Values of refractive index, static permittivity and band gap in crystals of two elements

For 10 crystals of two elements, the refractive index, static permittivity and band gap were calculated with r2SCAN in the unnamed code and are given below. The mean atomic mass follows directly from the composition and is not a calculated quantity.

```json
[
  {"crystal": "HfO2 (Pnma)", "mean atomic mass (u)": 70, "long-wavelength refractive index": 2.306, "static relative permittivity": 26, "band gap (eV)": 3.98},
  {"crystal": "Pb3O4 (Pbam)", "mean atomic mass (u)": 98, "long-wavelength refractive index": 2.430, "static relative permittivity": 23, "band gap (eV)": 1.35},
  {"crystal": "Li2O (antifluorite)", "mean atomic mass (u)": 10, "long-wavelength refractive index": 1.654, "static relative permittivity": 7, "band gap (eV)": 5.77},
  {"crystal": "TeO2 (P2_12_12_1)", "mean atomic mass (u)": 53, "long-wavelength refractive index": 2.137, "static relative permittivity": 15, "band gap (eV)": 3.49},
  {"crystal": "SrCl2 (rutile)", "mean atomic mass (u)": 53, "long-wavelength refractive index": 1.570, "static relative permittivity": 6, "band gap (eV)": 5.96},
  {"crystal": "AlN (NiAs type)", "mean atomic mass (u)": 20, "long-wavelength refractive index": 2.207, "static relative permittivity": 18, "band gap (eV)": 5.69},
  {"crystal": "NaC (Immm)", "mean atomic mass (u)": 18, "long-wavelength refractive index": 1.588, "static relative permittivity": 5, "band gap (eV)": 3.79},
  {"crystal": "SrF2 (P-62m)", "mean atomic mass (u)": 42, "long-wavelength refractive index": 1.524, "static relative permittivity": 10, "band gap (eV)": 7.70},
  {"crystal": "ZrO2 (fluorite)", "mean atomic mass (u)": 41, "long-wavelength refractive index": 2.307, "static relative permittivity": 40, "band gap (eV)": 3.89},
  {"crystal": "SrCl2 (fluorite)", "mean atomic mass (u)": 53, "long-wavelength refractive index": 1.663, "static relative permittivity": 7, "band gap (eV)": 5.94}
]
```

A higher refractive index mostly goes with a higher static permittivity. Compare NaC and SrF2: refractive index 1.588 and 1.524, static permittivity 5 and 10. Despite the higher refractive index, NaC has the lower static permittivity. ZrO2 has the highest static permittivity in the table (40), and NaC has the lowest static permittivity (5).